Point defects in crystals that contain nitrogen: maximum atomic spin moment and maximum gap near the Fermi level

For 10 point defects in crystals that contain nitrogen, we calculated maximum atomic spin moment and maximum gap near the Fermi level with rSCAN in VASP. The results are in the table. Geometries were taken from an earlier relaxation with PBE.

| crystal | crystal structure | defect | max. spin moment of an atom (μB) | max. gap near the Fermi level (eV) |
|---|---|---|---|---|
| Si3Ge3N8 | P-6 | Si vacancy, cell of 27 atoms | 0.732 | 2.0 |
| Ge3N4 | I-43d | F interstitial, cell of 29 atoms | 0.102 | 1.7 |
| Ga2InN3 | P-3m1 | Cd-doped, cell of 24 atoms | 0.085 | 0.5 |
| Si3N4 | I-43d | 8.33% Al | 0.071 | 4.4 |
| Si2GeN4 | I-42d | 25% In | 0.196 | 2.1 |
| YN | zinc blende | Y vacancy, cell of 31 atoms | 0.419 | 1.8 |
| MgGeN2 | R-3m | Mg vacancy, cell of 27 atoms | 0.163 | 2.8 |
| NaCNO | R3m | Na vacancy, cell of 31 atoms | 0.102 | 4.9 |
| MgSiN2 | Pna2_1 | 25% B | 0.210 | 4.2 |
| Si5GeN8 | R-3m | 12.5% C | 0.342 | 1.1 |

Knowing the maximum atomic spin moment of a crystal here does not tell much about its maximum gap near the Fermi level.